**Band gap, density and volume per atom of crystals that contain oxygen from calculation**

We calculated the band gap, density and volume per atom of 11 crystals that contain oxygen with r2SCAN, using the unnamed plane-wave code, and collect the results in the table below. The mean atomic mass is included for reference and is fixed by the formula, independent of the calculations.

| crystal | structure | band gap (eV) | density (g/cm³) | mean atomic mass (u) | volume per atom (Å³) |
|---|---|---|---|---|---|
| Al2O3 | Cmcm | 5.6 | 4.14 | 20.39 | 8.2 |
| Al2O3 | P-6m2 | 5.7 | 3.13 | 20.39 | 10.8 |
| K2CaC2O6 | R-3m | 5.1 | 2.63 | 21.66 | 13.7 |
| TiO2 | P4_2/nmc | 2.9 | 4.49 | 26.62 | 9.8 |
| TiO2 | I4/m | 2.1 | 3.73 | 26.62 | 11.9 |
| K3OF | Pm-3m | 1.2 | 1.96 | 30.46 | 25.9 |
| CuCrO2 | R-3m | 1.7 | 5.61 | 36.88 | 10.9 |
| Ti2O | CdI2 type | 0.0 | 5.11 | 37.24 | 12.1 |
| Ti3O | P6_3/mcm | 0.0 | 4.79 | 39.90 | 13.8 |
| CsVO3 | cubic perovskite | 0.1 | 6.17 | 46.37 | 12.5 |
| CdO2 | P6/mmm | 0.0 | 7.16 | 48.14 | 11.2 |

In general, the mean atomic mass decreases as the band gap increases, so that a larger band gap mostly goes with a lower mean atomic mass. Comparing CsVO3 and Ti2O shows a deviation from this behaviour, since CsVO3 combines a larger band gap (0.1 eV against 0.0 eV) with a mean atomic mass that is higher (46.37 u against 37.24 u).